**Elastic constant C12, density and Young's modulus for a set of crystals of space group P4/mmm**

The elastic constant C12, density and Young's modulus of 9 crystals of space group P4/mmm were calculated with PBEsol in VASP, and the results are collected in the following table. The mean atomic mass listed in the table is obtained from the formula and does not depend on the calculations. Not all of these crystals are necessarily makeable, and calculations of this kind do not decide the matter. Some exist only on paper.

| crystal | C12 (GPa) | density (g/cm³) | mean atomic mass (u) | Young's modulus (GPa) |
|---|---|---|---|---|
| LiInSe | 18.15 | 4.5 | 67 | 37 |
| HfIr | 160.96 | 18.2 | 185 | 185 |
| TaWSi2Ge2 | 144.14 | 10.7 | 94 | 368 |
| VAu3 | 137.10 | 16.5 | 160 | 122 |
| Mn6ZnGeC2 | 127.79 | 7.6 | 49 | 267 |
| TaNbSi4 | 159.65 | 7.4 | 64 | 333 |
| Ba2HfNbO6 | 90.82 | 7.6 | 64 | 256 |
| AlSnS2F | 66.94 | 4.5 | 46 | 149 |
| Ni4CuAgSn2 | 80.63 | 9.9 | 80 | 107 |

The highest elastic constant C12 in the table belongs to HfIr (160.96 GPa), the lowest elastic constant C12 to LiInSe (18.15 GPa). Elastic constant C12 and density are positively correlated in this set: crystals whose elastic constant C12 is higher mostly have a higher density. TaNbSi4 and Ni4CuAgSn2 run counter to this tendency. With 159.65 GPa, TaNbSi4 has a higher elastic constant C12 than Ni4CuAgSn2 with 80.63 GPa, but a lower density: 7.4 g/cm³ compared with 9.9 g/cm³. Although the elastic constant C12 of HfIr, 160.96 GPa, is almost equal to that of TaNbSi4, 159.65 GPa, their densities differ clearly, at 18.2 g/cm³ and 7.4 g/cm³.